Consider the following 15 point defects in crystals that contain bismuth. Their maximum atomic spin moment and substitution energy were calculated using the unnamed plane-wave code at the r2SCAN level, and the results are given in the table.

| crystal | crystal structure | defect | max. spin moment of an atom (μB) | substitution energy (eV) |
|---|---|---|---|---|
| Al4Bi2O9 | Pbam | Ge-doped, cell of 30 atoms | 0.174 | 0.543 |
| SrBi2O6 | P-31m | Ge-doped, cell of 27 atoms | 0.154 | -0.755 |
| Bi4Te3S3 | – | As-doped, sheet, cell of 20 atoms | 0.240 | 1.619 |
| MoBiF6 | R-3 | Pb-doped, cell of 32 atoms | 1.984 | -0.456 |
| BiVO4 | I4_1/a | Zr-doped, cell of 24 atoms | 0.733 | -0.523 |
| SrAgBiSe3 | P2_1/m | Sn-doped, cell of 24 atoms | 0.178 | 0.471 |
| NaBi | P4/mmm | Ti-doped, cell of 32 atoms | 1.514 | 0.729 |
| La2BiO2 | I4/mmm | Mo-doped, cell of 25 atoms | 3.833 | 4.380 |
| NaTi2BiO6 | R3 | In-doped, cell of 40 atoms | 0.172 | 6.667 |
| InBi2SbTe4S2 | – | Pb-doped, sheet, cell of 20 atoms | 0.075 | 0.364 |
| TiBi2O5 | Cmc2_1 | P-doped, cell of 32 atoms | 0.453 | 5.607 |
| TaBiO4 | P-1 | Ge-doped, cell of 24 atoms | 0.205 | 1.488 |
| BiPO5 | Cc | Ge-doped, cell of 42 atoms | 0.124 | 1.749 |
| Bi2SeO2 | I4/mmm | Fe-doped, cell of 25 atoms | 3.847 | 0.699 |
| InAg2BiS4 | Pmn2_1 | Hg-doped, cell of 32 atoms | 0.093 | 2.207 |

The maximum atomic spin moment does not follow the substitution energy in any obvious way here. The largest maximum atomic spin moment in the table belongs to Fe-doped Bi2SeO2, at 3.847 μB, and the smallest to Pb-doped InBi2SbTe4S2, at 0.075 μB. We treat the defects as neutral and quote their energies for exchange of atoms with the pure elements.